# Table of minimum direct gap, effective hole mass and density for crystals that contain nitrogen

r2SCAN+D3(BJ) calculations in the unnamed code supply the minimum direct gap, effective hole mass and density for the 15 crystals that contain nitrogen of this table. The column of mean atomic mass is taken from the formula of each crystal.

```
crystal      structure  minimum direct gap (eV)  mean atomic mass (u)  hole mass (mₑ)  density (g/cm³)
H4CN2O        P2_12_12                     6.08                     8            3.63            1.547
Al4GaN5           R-3m                     5.01                    25            0.94            4.914
FeSn2C6N6          P-3                     3.92                    30            2.68            3.174
HgH4C3NCl2         P-1                     3.05                    30            1.36            3.577
Zn4SiGe3N8          P1                     2.49                    39            1.24            5.575
Sc4GaN5           R-3m                     1.72                    32            0.66            4.894
H2C9S2I2N2         P-1                     1.61                    27            4.04            2.783
H2C9S2N2Cl2        P-1                     1.42                    16            1.11            1.976
InAlN2            P3m1                     1.40                    42            0.50            5.507
NaScZn4N4         P2/m                     1.30                    39            0.39            5.733
ZnSiN2            P3m1                     1.25                    30            0.76            4.881
YSc2InN4         I-4m2                     1.16                    44            0.43            5.841
AlGa2In3N6          Cm                     1.09                    50            0.37            6.290
Ga5AsP3N          Imm2                     0.90                    53            0.21            4.790
Sc3In2N5        I4/mmm                     0.75                    43            0.49            6.136
```

Of the crystals listed, H2C9S2I2N2 has the largest effective hole mass, at 4.04 mₑ, and Ga5AsP3N the smallest, at 0.21 mₑ. In most cases, a crystal with a larger effective hole mass has a lower mean atomic mass. Compared with Al4GaN5, FeSn2C6N6 has the larger effective hole mass (2.68 mₑ against 0.94 mₑ) and still the higher mean atomic mass (30 u against 25 u). Averaged over the 5 crystals that contain carbon, the effective hole mass is 2.56 mₑ, against 0.60 mₑ for the rest.